## Ionisation energy, electron affinity, surface energy and minimum direct gap of films that contain magnesium from calculation

The table lists the ionisation energy, electron affinity, surface energy and minimum direct gap of 11 films that contain magnesium, calculated with r2SCAN+rVV10 in the unnamed code.

\begin{tabular}{lrrrrrr}
\hline
crystal & crystal structure & film & ionisation energy (eV) & electron affinity (eV) & surface energy (J/m²) & minimum direct gap (eV) \\
\hline
MgZn3O4(11-20) & P3m1 & 4.9 Å & 5.92 & 3.7 & 1.4 & 2.3 \\
Mg2AlAgS4(100) & I-42m & 8.5 Å & 6.50 & 4.6 & 1.1 & 2.1 \\
MgTiO3(0001) & R-3 & 4.6 Å & 5.19 & 1.3 & 1.4 & 3.9 \\
MgO(110) & rock salt & 11.9 Å & 4.86 & 2.2 & 2.7 & 2.7 \\
Mg2ZnO3(010) & Immm & 8.6 Å & 5.16 & 2.1 & 1.2 & 3.1 \\
MgCN2(11-20) & P6\_3/mmc & 6.5 Å & 5.64 & 1.8 & 0.9 & 3.9 \\
BaMg2As2(11-20) & P-3m1 & 8.9 Å & 4.21 & 2.5 & 0.9 & 1.7 \\
Mg2ZnHgO4(010) & Amm2 & 12.0 Å & 5.68 & 4.8 & 0.9 & 0.9 \\
MgZn2Te3(11-20) & P3m1 & 8.9 Å & 5.66 & 3.1 & 0.4 & 2.5 \\
MgNiO3(0001) & R-3 & 9.0 Å & 8.10 & 6.3 & 1.1 & 1.8 \\
MgZnO2(010) & Pmc2\_1 & 5.6 Å & 5.37 & 2.9 & 1.5 & 2.4 \\
\hline
\end{tabular}

A larger minimum direct gap is, in most cases, accompanied by a smaller electron affinity. Compared with BaMg2As2(11-20), MgZn3O4(11-20) has a larger minimum direct gap (2.3 eV against 1.7 eV) but a larger electron affinity (3.7 eV against 2.5 eV), contrary to the trend.